The table lists the distance to the site's neighbours and change in volume per atom of 14 point defects in crystals that contain indium. All values were calculated with PET-OMAD-S in UPET.

| crystal | crystal structure | defect | mean distance to neighbours (Å) | change in volume (%) |
|---|---|---|---|---|
| InAlN2 | P3m1 | Ge-doped, −0.75% biaxial strain in the (0001) plane, cell of 32 atoms | 1.9368 | 0.7 |
| In2O3 | R-3c | W-doped, cell of 30 atoms | 1.9776 | 1.7 |
| Al2GaInN4 | R3m | Sn-doped, cell of 32 atoms | 2.0537 | -0.1 |
| AlGaIn4P6 | Pm | C-doped, cell of 24 atoms | 2.1554 | -3.7 |
| Al3InC3 | P-6m2 | Pb-doped, cell of 28 atoms | 2.1647 | 0.4 |
| InN | rock salt | C-doped, cell of 32 atoms | 2.3241 | 0.6 |
| Al3Ga2InP6 | Pm | Ge-doped, cell of 24 atoms | 2.3654 | 0.1 |
| Al2In4Sb5As | P3m1 | Ge-doped, cell of 36 atoms | 2.5417 | -1.1 |
| Ga2InSb3 | P3m1 | Zn-doped, cell of 24 atoms | 2.5957 | -2.1 |
| GaIn5As6 | P-4m2 | Sn-doped, cell of 48 atoms | 2.6523 | 1.0 |
| In2Pt | antifluorite | 6.25% Mg | 2.7642 | -0.4 |
| InAlSb2 | P-4m2 | 12.5% Pb, +1% biaxial strain in the (001) plane | 2.9234 | 1.2 |
| InAgSe2 | R-3m | 12.5% Bi | 2.9245 | 3.4 |
| In4Sn3Pb | I-42m | Al-doped, cell of 32 atoms | 2.9520 | -1.5 |

No clear tendency connects the distance to the site's neighbours with the change in volume per atom in these crystals. The change in volume per atom ranges from -3.7 % for C-doped AlGaIn4P6 to 3.4 % for InAgSe2 with 12.5% Bi. C-doped AlGaIn4P6 and Pb-doped Al3InC3 are close in distance to the site's neighbours (2.1554 Å and 2.1647 Å). They are far apart in change in volume per atom (-3.7 % and 0.4 %). Split the table into the 5 crystals that contain gallium and the rest. The mean change in volume per atom is -1.0 % for the first group and 0.6 % for the second.